# Calculated band gap and electronic permittivity for crystals of three elements

The table lists 7 crystals of three elements with their band gap and electronic permittivity, calculated with PBEsol+D3(BJ) in Quantum ESPRESSO. All structures were taken after a relaxation with r2SCAN. The mean atomic mass needs no calculation beyond the formula itself.

| crystal | band gap (eV) | electronic relative permittivity | mean atomic mass (u) |
|---|---|---|---|
| KMgF3 (cubic perovskite) | 7.19 | 2.118 | 24 |
| CsMgF3 (cubic perovskite) | 6.82 | 2.502 | 43 |
| Ba2SnO4 (I4/mmm) | 2.75 | 4.378 | 65 |
| Ba2GeO4 (I4/mmm) | 2.50 | 4.548 | 59 |
| Mg3ZnSe4 (P-43m) | 2.05 | 5.350 | 57 |
| Mg3ZnTe4 (P-43m) | 1.78 | 6.382 | 81 |
| Zn4SeS3 (P-43m) | 1.72 | 6.441 | 55 |

Every crystal takes the opposite place in the order by band gap to its place in the order by electronic permittivity. The 3 crystals that contain zinc have a mean electronic permittivity of 6.058, the others one of 3.386. The electronic permittivity ranges from 2.118 for KMgF3 to 6.441 for Zn4SeS3.

Band gaps calculated with PBEsol+D3(BJ) are usually smaller than measured ones.